Calculated density and volume per atom of crystals that contain zinc

Using VASP, we computed the density and volume per atom of 9 crystals that contain zinc at the PBE level. The results are listed in the table. Unlike the other columns, the mean atomic mass does not result from the calculations and is obtained from the formula alone.

| crystal | density (g/cm³) | volume per atom (Å³) | mean atomic mass (u) |
|---|---|---|---|
| ZnS (Cmmm) | 4.168 | 19.41 | 49 |
| ZnSnP2 (I-42d) | 4.395 | 23.24 | 62 |
| Mg2ZnTeS2 (P4/mmm) | 3.653 | 23.16 | 51 |
| Zn2N (antifluorite) | 6.280 | 12.76 | 48 |
| ZnRu2Te4 (I-4) | 6.434 | 28.68 | 111 |
| Zn3BeSe4 (Cm) | 4.896 | 22.09 | 65 |
| ZnSe (Cm) | 5.066 | 23.66 | 72 |
| Zn5O3 (P-6m2) | 4.888 | 15.92 | 47 |
| Mg2ZnSe2S (P6/mmm) | 2.534 | 33.20 | 51 |

With a volume per atom of 33.20 Å³, Mg2ZnSe2S stands at the upper end of the range, while Zn2N, at 12.76 Å³, marks the lower end. The mean atomic mass and the volume per atom are positively correlated: where the mean atomic mass is higher, the volume per atom is usually larger too.

For Zn3BeSe4 and Mg2ZnSe2S the trend is reversed: Zn3BeSe4 has the higher mean atomic mass of the two (65 u against 51 u), while its volume per atom is smaller (22.09 Å³ against 33.20 Å³). The mean volume per atom is 26.32 Å³ among the 3 crystals that contain selenium and 20.53 Å³ among the remaining ones.